**Values of minimum direct gap, density and mean nearest-neighbour distance for a set of crystals that contain tantalum**

Here are 9 crystals that contain tantalum with their minimum direct gap, density and mean nearest-neighbour distance, calculated with TM using VASP. The mean atomic mass in the table is not a calculated result. It follows directly from the formula.

| crystal | structure | minimum direct gap (eV) | mean atomic mass (u) | density (g/cm³) | mean nearest-neighbour distance (Å) |
|---|---|---|---|---|---|
| TaCu3Se4 | P-43m | 0.90 | 86 | 6.7 | 2.3953 |
| Ba2ScTaO6 | Fm-3m | 3.19 | 60 | 7.1 | 2.1986 |
| Ba2LaTaO6 | C2/m | 3.73 | 69 | 7.1 | 2.1825 |
| KTaO3 | cubic perovskite | 2.83 | 54 | 6.9 | 2.1671 |
| Ba2TaAlO6 | Fm-3m | 3.63 | 58 | 7.6 | 2.1430 |
| KTaO3 | Cmmm | 2.85 | 54 | 6.6 | 2.1423 |
| KTaO3 | R-3 | 4.71 | 54 | 5.9 | 2.0761 |
| Ta3NbO10 | Cm | 1.99 | 57 | 6.8 | 1.9358 |
| Ta2O5 | C2/c | 3.46 | 63 | 8.7 | 1.8928 |

As far as this table goes, knowing the minimum direct gap tells you little about the mean nearest-neighbour distance. Of all the crystals here, KTaO3 (R-3) has the largest minimum direct gap (4.71 eV) and TaCu3Se4 the smallest (0.90 eV).